**Density of states near the Fermi level and work function for a set of films with (110) faces that contain germanium**

This table summarises the density of states near the Fermi level and work function of 8 films with (110) faces that contain germanium. The values are not measured but were calculated with PBEsol in SIESTA. The crystal structures had been relaxed beforehand with PBE.

| crystal | crystal structure | film | DOS within 0.2 eV of the Fermi level (states/eV per atom) | work function (eV) |
|---|---|---|---|---|
| WMoSi2Ge2(110) | P4mm | 4.6 Å | 0.79 | 4.5 |
| MoSiGe(110) | I4mm | 9.3 Å | 0.56 | 4.2 |
| HfTiSi2Ge2(110) | F222 | 8.7 Å | 0.52 | 3.9 |
| Si2GeSn(110) | P4/mmm | 10.9 Å | 0.42 | 4.4 |
| NiPdSiGe(110) | Pmm2 | 7.1 Å | 0.40 | 4.7 |
| Ni2SiGe(110) | Pmm2 | 6.9 Å | 0.37 | 4.7 |
| Pd4Pt2Si2Ge(110) | Amm2 | 6.9 Å | 0.32 | 4.7 |
| LiGe(110) | I4_1/a | 10.5 Å | 0.27 | 3.6 |

Within this set of crystals, the density of states near the Fermi level does not appear to depend on the work function in any systematic way. Within this set, the highest density of states near the Fermi level belongs to WMoSi2Ge2(110) (0.79 states/eV per atom), while the lowest density of states near the Fermi level is found for LiGe(110) (0.27 states/eV per atom).